### Results for crystals that contain antimony: elastic constant C11 and effective hole mass

Below are 13 crystals that contain antimony with their elastic constant C11 and effective hole mass, as calculated in VASP with PBE.

\begin{tabular}{lrrr}
\hline
crystal & structure & C11 (GPa) & hole mass (mₑ) \\
\hline
TaFeSb & half-Heusler & 326.94 & 1.0 \\
Rb2Mg2BiSb & P4mm & 45.52 & 0.5 \\
Cs2Mg2BiSb & P4mm & 40.50 & 0.5 \\
Li3Sb & Fm-3m & 46.33 & 0.3 \\
Al6Sb2As3P & P3m1 & 111.69 & 0.3 \\
Al4SbAsP2 & P-42m & 105.02 & 0.2 \\
CaMg2Sb2 & P-3m1 & 78.17 & 0.2 \\
ScPtSb & half-Heusler & 171.00 & 0.2 \\
AlSb & wurtzite & 91.03 & 0.2 \\
GaBSbP & R3m & 175.95 & 0.2 \\
Al4Sb3As & P-43m & 82.07 & 0.2 \\
Al4BiSb3 & P-4m2 & 88.35 & 0.1 \\
Al3BiSb2 & I-4m2 & 86.76 & 0.1 \\
\hline
\end{tabular}

Sorting by elastic constant C11 does not bring the effective hole mass into any recognisable order.

Keep in mind that these calculations say nothing about whether every crystal here can be made. Some are known only on paper.